For 9 crystals that contain oxygen, the refractive index, minimum direct gap and birefringence were calculated with PBE in Quantum ESPRESSO, and the table gathers the results. These calculations start from structures that had already been relaxed with PBEsol. The mean atomic mass column is read off the formula, not computed in the runs.

```
crystal                    long-wavelength refractive index  minimum direct gap (eV)  mean atomic mass (u)  birefringence, extraordinary less ordinary index
AlAsO4 (I-4)                                          1.557                     4.51                    28                                              0.01
ScAl3O6 (P-3m1)                                       1.904                     4.36                    22                                             -0.08
Mg2ZnO3 (P-3m1)                                       1.930                     3.26                    27                                             -0.02
ZrO2 (I4_1/amd)                                       2.102                     4.21                    41                                             -0.05
LiNbO3 (R3c)                                          2.323                     3.55                    30                                             -0.04
SrTiO3 (P4mm)                                         2.464                     2.34                    37                                             -0.03
CaTiO3 (cubic perovskite)                             2.479                     2.43                    27                                              0.00
BaTiO3 (cubic perovskite)                             2.564                     1.98                    47                                              0.00
PbTiO3 (P4mm)                                         2.649                     2.27                    61                                             -0.11
```

Across the table, refractive indices run from 1.557 for AlAsO4 to 2.649 for PbTiO3. Sorting the table by minimum direct gap reveals a broad trend: crystals with a larger minimum direct gap mostly have a lower refractive index. One pair that goes against it is ZrO2 and Mg2ZnO3. Although ZrO2 has the larger minimum direct gap, 4.21 eV compared with 3.26 eV, its refractive index of 2.102 is higher than the 1.930 of Mg2ZnO3. Those that contain titanium, 4 in all, reach a mean refractive index of 2.539, while the remaining crystals average 1.963.